In this example, SIESTA and vdW-DF-cx were used to calculate the ionisation energy and band gap for 8 films that contain nitrogen, and the results are collected in the table below. For the geometry, the structures were taken as relaxed earlier with r2SCAN.

```
crystal         crystal structure    film  ionisation energy (eV)  band gap (eV)
Sc4AlN5(010)                 Immm   8.9 Å                     3.6           0.35
GeSn2N4(010)               P2_1/m   6.6 Å                     5.7           0.42
B3P2N(100)                   Imm2   6.0 Å                     5.6           0.94
Al3InN4(010)                   Cm   4.8 Å                     5.2           1.12
Sc4AlGaN6(010)               C2/m   9.2 Å                     3.2           1.15
GaBN2(11-20)                 P3m1   4.3 Å                     5.2           1.46
ScAl3N4(11-20)               P3m1   8.0 Å                     4.9           2.54
AlN(10-10)               wurtzite  13.5 Å                     5.7           2.79
```

A first guess might be that ionisation energy and band gap go together, but in this table they show no clear relation. Among these crystals, AlN(10-10) has the largest band gap (2.79 eV). The smallest value, 0.35 eV, is found for Sc4AlN5(010).